Calculated elastic constant C33 and bulk modulus of crystals of space group P4_2/mmc

The table lists the elastic constant C33 and bulk modulus of 10 crystals of space group P4_2/mmc, which we calculate with PET-OMat-S in UPET 0.3.1.

| crystal | C33 (GPa) | bulk modulus (GPa) |
|---|---|---|
| PtSe | 227.94 | 103.65 |
| NiS | 224.97 | 109.38 |
| SnSe | 127.52 | 31.52 |
| CuO | 342.22 | 149.52 |
| PdO | 309.87 | 157.63 |
| PtS | 255.31 | 112.31 |
| PdSe | 160.91 | 74.13 |
| LiCuS | 111.43 | 69.59 |
| PdS | 205.53 | 95.14 |
| NiSe | 184.46 | 82.71 |

In most cases a higher elastic constant C33 comes with a higher bulk modulus. PtSe departs from this tendency. Its elastic constant C33 is higher than that of NiS (227.94 GPa against 224.97 GPa), but its bulk modulus is lower (103.65 GPa against 109.38 GPa). Grouping the 4 crystals that contain selenium gives a mean bulk modulus of 73.00 GPa. Outside this group the mean is 115.59 GPa.